We calculated band gap, ionisation energy and electron affinity for 10 films with (001) faces. All values come from LDA calculations carried out in VASP. Before these calculations, all structures were relaxed with PBEsol.

| crystal | crystal structure | film | band gap (eV) | ionisation energy (eV) | electron affinity (eV) |
|---|---|---|---|---|---|
| LiAlO2(001) | P4_12_12 | 7.8 Å | 3.7 | 6.63 | 2.881 |
| SiO2(001) | P4_12_12 | 7.0 Å | 3.5 | 8.33 | 4.859 |
| TaAlO4(001) | – | 10 Å, O at the surface | 2.9 | 7.12 | 4.221 |
| ThS2(001) | Pnma | 8.6 Å | 2.8 | 6.88 | 4.088 |
| TiO2(001) | – | 14 Å, O at the surface | 2.6 | 6.95 | 4.370 |
| HfTiO4(001) | P2_1 | 5.0 Å | 2.6 | 5.01 | 2.458 |
| MgTa2O6(001) | P4_2/mnm | 13.8 Å | 2.5 | 7.75 | 5.213 |
| Ca3Mo3S4O8(001) | – | 8 Å, S at the surface | 1.6 | 6.68 | 5.074 |
| Si(001) | diamond | 10.9 Å, H-capped | 1.1 | 5.13 | 4.048 |
| CaMgSi(001) | Pnma | 4.1 Å | 0.4 | 2.85 | 2.420 |

On the whole, electron affinity and ionisation energy rise together in this table: where the electron affinity is larger, the ionisation energy is mostly higher too. A departure from this pattern is seen for Ca3Mo3S4O8(001) and TaAlO4(001). Their electron affinities are 5.074 eV and 4.221 eV, so Ca3Mo3S4O8(001) has the larger electron affinity, but the ionisation energies are 6.68 eV and 7.12 eV, so the ionisation energy of Ca3Mo3S4O8(001) is lower. Of all the entries, MgTa2O6(001) reaches the largest electron affinity and CaMgSi(001) the smallest, with 5.213 eV and 2.420 eV respectively.